### Density of states near the Fermi level and maximum atomic spin moment: films with (0001) faces

Below are 6 films with (0001) faces, each with its density of states near the Fermi level and maximum atomic spin moment as calculated with PBEsol in GPAW 26.7.0. All structures were first relaxed with PBE. The calculations here then started from them.

| crystal | crystal structure | film | DOS within 0.2 eV of the Fermi level (states/eV per atom) | max. spin moment of an atom (μB) |
|---|---|---|---|---|
| Co(0001) | – | 12 Å, Co at the surface | 0.850 | 1.772 |
| Fe3CoPt(0001) | – | 8 Å, Pt at the surface | 0.897 | 2.776 |
| Fe3Co2(0001) | – | 8 Å, Co at the surface | 0.906 | 2.564 |
| Co2Ir(0001) | – | 12 Å, Ir at the surface | 1.023 | 1.756 |
| CoCu2(0001) | P-3m1 | 6.3 Å | 1.129 | 1.600 |
| PdPtRh(0001) | – | 14 Å, Pt at the surface | 2.057 | 0.000 |

The maximum atomic spin moment ranges from 0.000 μB for PdPtRh(0001) up to 2.776 μB for Fe3CoPt(0001). Crystals with a larger maximum atomic spin moment mostly have a lower density of states near the Fermi level. Co(0001) and Fe3CoPt(0001) are one counterexample. The maximum atomic spin moment of Fe3CoPt(0001) (2.776 μB) is larger than that of Co(0001) (1.772 μB), but the density of states near the Fermi level of Fe3CoPt(0001) (0.897 states/eV per atom) is higher than that of Co(0001) (0.850 states/eV per atom).